Calculated minimum direct gap, mean nearest-neighbour distance, maximum zone-centre phonon frequency without LO shift and minimum optical phonon frequency for crystals that contain tantalum

Below are the minimum direct gap, mean nearest-neighbour distance, maximum zone-centre phonon frequency without LO shift and minimum optical phonon frequency for 6 crystals that contain tantalum. All values were calculated with PBEsol using SIESTA 5.4.2.

| crystal | structure | minimum direct gap (eV) | mean nearest-neighbour distance (Å) | max. phonon at Γ, no LO shift (cm⁻¹) | min. optical phonon at Γ (cm⁻¹) |
|---|---|---|---|---|---|
| KNaTaNbO6 | Pmmm | 1.7 | 2.1453 | 902.4 | -82.0 |
| TaAlO4 | Cmmm | 1.8 | 1.9438 | 845.4 | 98.4 |
| TaNbO5 | Pm | 2.3 | 1.9239 | 845.3 | -136.0 |
| K2TaNbO6 | P4/mmm | 1.8 | 2.1576 | 832.8 | -149.7 |
| Ba2YTaO6 | Fm-3m | 3.3 | 2.2107 | 824.6 | -84.4 |
| Ba2TaAlO6 | Fm-3m | 3.6 | 2.1448 | 780.7 | 142.2 |

A larger minimum direct gap mostly goes with a lower maximum zone-centre phonon frequency without LO shift in this table. TaNbO5 goes against this tendency. Its minimum direct gap is larger than that of K2TaNbO6 (2.3 eV against 1.8 eV), yet its maximum zone-centre phonon frequency without LO shift, 845.3 cm⁻¹, is higher than the 832.8 cm⁻¹ of K2TaNbO6. For the 3 crystals that contain niobium, the minimum direct gap averages 1.9 eV. The other crystals average 2.9 eV. Ba2TaAlO6 has the largest minimum direct gap in the table, 3.6 eV, and KNaTaNbO6 the smallest, 1.7 eV. In the table above, a negative phonon frequency stands for an imaginary one, and an imaginary frequency means that the structure is not stable in this form.